# Notes on ionisation energy, electron affinity and band gap of films with (110) faces

This table holds the ionisation energy, electron affinity and band gap of 13 films with (110) faces, calculated with HSE06@PBE in GPAW. The geometries come from an earlier relaxation with PBE.

| crystal | crystal structure | film | ionisation energy (eV) | electron affinity (eV) | band gap (eV) |
|---|---|---|---|---|---|
| LiAgF2(110) | I-42d | 3.7 Å | 7.7 | 3.19 | 4.5 |
| RbKCl2(110) | P4/mmm | 16.4 Å | 7.1 | 1.07 | 6.0 |
| CaHF(110) | half-Heusler | 5.8 Å | 5.5 | 0.78 | 4.7 |
| CsI(110) | CsCl type | 9.9 Å | 5.6 | 1.42 | 4.2 |
| LiCl(110) | rock salt | 9.1 Å | 7.7 | 1.41 | 6.3 |
| Cd2TeSe(110) | – | 9 Å, Te at the surface | 5.7 | 3.86 | 1.9 |
| SnPbTe2(110) | P4/mmm | 9.7 Å | 4.4 | 3.67 | 0.7 |
| SiGe(110) | zinc blende | 6.0 Å, H-capped | 5.1 | 2.92 | 2.2 |
| SiC(110) | zinc blende | 6.2 Å, H-capped | 5.8 | 2.33 | 3.4 |
| CsKF2(110) | P4/mmm | 5.8 Å | 6.9 | 0.71 | 6.2 |
| BN(110) | zinc blende | 10.3 Å | 7.6 | 3.60 | 4.0 |
| ZnS(110) | zinc blende | 7.7 Å | 6.9 | 3.41 | 3.5 |
| LiPN2(110) | I-42d | 4.8 Å | 6.6 | 2.33 | 4.3 |

- As a rule in this table, a larger electron affinity goes together with a smaller band gap.
- One pair that does not fit is BN(110) (electron affinity 3.60 eV, band gap 4.0 eV) and SiGe(110) (electron affinity 2.92 eV, band gap 2.2 eV). The electron affinity of BN(110) is larger, and still its band gap is larger.
- Similar electron affinity does not mean similar band gap here: SnPbTe2(110) (3.67 eV, 0.7 eV) and BN(110) (3.60 eV, 4.0 eV).